**Computed volume per atom, band gap and formation energy for a set of crystals of space group P3m1 that contain sulfur**

For 12 crystals of space group P3m1 that contain sulfur, we report the volume per atom, band gap and formation energy as obtained from calculations with PBEsol, run in SIESTA. The mean atomic mass listed here follows from the formula and is therefore independent of the calculations.

```
crystal      volume per atom (Å³)  band gap (eV)  formation energy (eV/atom)  mean atomic mass (u)
Li4SO3                     10.029          0.000                     -1.3294                    13
ScAgSO                     17.539          0.000                     -1.5793                    50
ScAgS2                     20.064          1.326                     -1.3688                    54
Mn2SeS                     23.050          0.000                     -0.3030                    55
CdZnS2                     22.311          1.483                     -0.7111                    60
MgCd2SeS2                  25.454          1.139                     -0.8673                    65
Cd6SeS5                    25.468          0.825                     -0.6406                    76
Cd6TeSe4S                  28.729          0.000                     -0.5117                    96
Zn4Pb4Te5S3                31.664          0.000                     -0.2798                   114
Cd2Hg6Se3S5                26.795          0.000                     -0.3656                   114
CdHg3TeS3                  27.637          0.000                     -0.3263                   117
ZnHg3Te2S2                 28.604          0.000                     -0.2583                   123
```

- Looking at the volume per atom and the mean atomic mass side by side, the two tend to increase together: a larger volume per atom mostly comes with a higher mean atomic mass.
- Set against CdHg3TeS3, Cd6TeSe4S breaks the pattern: with 28.729 Å³ its volume per atom is larger than the 27.637 Å³ of CdHg3TeS3, but with 96 u its mean atomic mass is lower than the 117 u of CdHg3TeS3.
- The mean volume per atom is 29.159 Å³ among the 4 crystals that contain tellurium and 21.339 Å³ among the rest.